## How crystals that contain zinc compare: elastic constant C33, density and volume per atom

We calculated the elastic constant C33, density and volume per atom of 6 crystals that contain zinc. The method was LDA, and the program was VASP. The results fill the table below.

\begin{tabular}{lrrrr}
\hline
crystal & structure & C33 (GPa) & density (g/cm³) & volume per atom (Å³) \\
\hline
Zn2CdTe3 & P3m1 & 93.92 & 5.968 & 29.03 \\
Na2MgZn & P6\_3/mmc & 28.73 & 2.390 & 23.56 \\
Zn2CdSe3 & P3m1 & 118.87 & 5.658 & 23.48 \\
Zn2CdS3 & P3m1 & 143.18 & 4.614 & 20.35 \\
Zn2CdO3 & P3m1 & 249.09 & 6.343 & 12.70 \\
MgZn2CdO4 & P4/mmm & 267.38 & 6.686 & 10.29 \\
\hline
\end{tabular}

At the top for elastic constant C33 stands MgZn2CdO4, with 267.38 GPa. At the bottom stands Na2MgZn, with 28.73 GPa. Crystals with a larger volume per atom mostly have a lower elastic constant C33. The rule is not strict, though. Not every crystal fits. Zn2CdTe3 has a larger volume per atom than Na2MgZn, 29.03 Å³ against 23.56 Å³. Yet its elastic constant C33 is higher, 93.92 GPa against 28.73 GPa.